Listed below are 12 crystals that contain phosphorus together with their density and mean nearest-neighbour distance. These values were obtained from calculations with PBE performed in VASP. Unlike the other columns, the mean atomic mass was derived from the formula of each crystal rather than calculated.

```
crystal,structure,mean atomic mass (u),density (g/cm³),mean nearest-neighbour distance (Å)
In2AsP,Pmm2,84,4.974,2.620
CdSnAsP,I2_12_12_1,84,5.037,2.597
AlIn7As6P2,Pm,84,4.975,2.589
Ga7Sb3As2P2,P1,76,5.003,2.476
Ga5InAs5P,Cm,72,4.981,2.472
MoP,WC type,63,7.251,2.460
AlGaSbP3,Imm2,52,3.593,2.449
MgGeP2,P3m1,40,2.854,2.362
In2PN,P3m1,69,5.431,2.296
LuSbPNF2,Pm,63,5.751,2.152
Ga8P3N5,P3m1,45,5.029,2.069
GaInP6O18,P1,25,3.183,1.565
```

The largest mean nearest-neighbour distance in the table was found for In2AsP (2.620 Å), the smallest for GaInP6O18 (1.565 Å). Crystals with a larger mean nearest-neighbour distance generally also had a higher mean atomic mass. This did not hold for AlGaSbP3 and In2PN. The mean nearest-neighbour distance of AlGaSbP3, 2.449 Å, exceeded that of In2PN, 2.296 Å, but the mean atomic mass of AlGaSbP3 was lower, at 52 u against 69 u. With values of mean nearest-neighbour distance of 2.476 Å and 2.449 Å, Ga7Sb3As2P2 and AlGaSbP3 were almost alike in this respect, yet their mean atomic mass was clearly different: 76 u for Ga7Sb3As2P2 and 52 u for AlGaSbP3.